**Films that contain titanium: calculated work function, density of states near the Fermi level and surface energy**

Calculated with PBEsol in Quantum ESPRESSO, the work function, density of states near the Fermi level and surface energy of 9 films that contain titanium are collected in the table below.

```
crystal,crystal structure,film,work function (eV),DOS within 0.2 eV of the Fermi level (states/eV per atom),surface energy (J/m²)
ZrTi4N5(001),Immm,7.6 Å,3.0,0.52,3.0
Ti3Nb2N5(001),Immm,7.6 Å,3.5,0.51,2.8
Ti4AlCdC2(11-20),P-6m2,4.6 Å,3.7,0.85,2.5
TiVSi4(010),Amm2,3.5 Å,4.6,1.24,2.3
Ti2TaAl3(110),Pmmm,9.2 Å,4.5,0.94,2.0
TiRh(11-20),WC type,10.0 Å,4.0,1.28,2.0
TiAlN2(11-20),P3m1,7.9 Å,3.2,0.41,1.8
TiH2(101),I4/mmm,10.1 Å,4.2,0.53,1.5
Ti2NCl(10-10),P-3m1,10.5 Å,3.8,0.54,0.7
```

- Work function ranges from 3.0 eV for ZrTi4N5(001) up to 4.6 eV for TiVSi4(010).
- As a general tendency, a higher density of states near the Fermi level goes with a larger work function in this table.
- Against the tendency, Ti4AlCdC2(11-20) shows a higher density of states near the Fermi level than TiH2(101) (0.85 states/eV per atom vs. 0.53 states/eV per atom), while its work function is smaller (3.7 eV vs. 4.2 eV).
- Another departure from the trend involves TiRh(11-20) and Ti2TaAl3(110). Although the density of states near the Fermi level of TiRh(11-20) is higher (1.28 states/eV per atom versus 0.94 states/eV per atom), its work function of 4.0 eV is smaller than the value of 4.5 eV for Ti2TaAl3(110).
- The 4 crystals that contain nitrogen have a mean work function of 3.4 eV. The others average 4.2 eV.